Minimum direct gap and ionisation energy in single layers

I ran PBE+D3(BJ) calculations in PySCF 2.15.1 for 9 single layers, and the table collects the resulting minimum direct gap and ionisation energy. The geometries were relaxed beforehand, using PBEsol.

```json
[
  {"crystal": "CdCl2", "minimum direct gap (eV)": 4.10, "ionisation energy (eV)": 8.03},
  {"crystal": "CdBr2", "minimum direct gap (eV)": 3.53, "ionisation energy (eV)": 7.32},
  {"crystal": "CdI2", "minimum direct gap (eV)": 2.82, "ionisation energy (eV)": 6.30},
  {"crystal": "AsI3", "minimum direct gap (eV)": 2.30, "ionisation energy (eV)": 6.20},
  {"crystal": "AlBP2", "minimum direct gap (eV)": 1.79, "ionisation energy (eV)": 5.33},
  {"crystal": "AlBAs2", "minimum direct gap (eV)": 1.55, "ionisation energy (eV)": 5.00},
  {"crystal": "BiSbTeSe2", "minimum direct gap (eV)": 1.18, "ionisation energy (eV)": 5.70},
  {"crystal": "AlBSb2", "minimum direct gap (eV)": 1.01, "ionisation energy (eV)": 4.76},
  {"crystal": "SbAsTeSe2", "minimum direct gap (eV)": 0.70, "ionisation energy (eV)": 5.31}
]
```

The minimum direct gap and the ionisation energy largely move in step: the larger the one, the higher the other, as a rule. The rule does not hold for AlBP2 compared with BiSbTeSe2. Its minimum direct gap is larger (1.79 eV versus 1.18 eV), but its ionisation energy is lower (5.33 eV versus 5.70 eV). The minimum direct gaps range from 0.70 eV for SbAsTeSe2 up to 4.10 eV for CdCl2. The 3 crystals that contain cadmium have a mean minimum direct gap of 3.48 eV, the others one of 1.42 eV.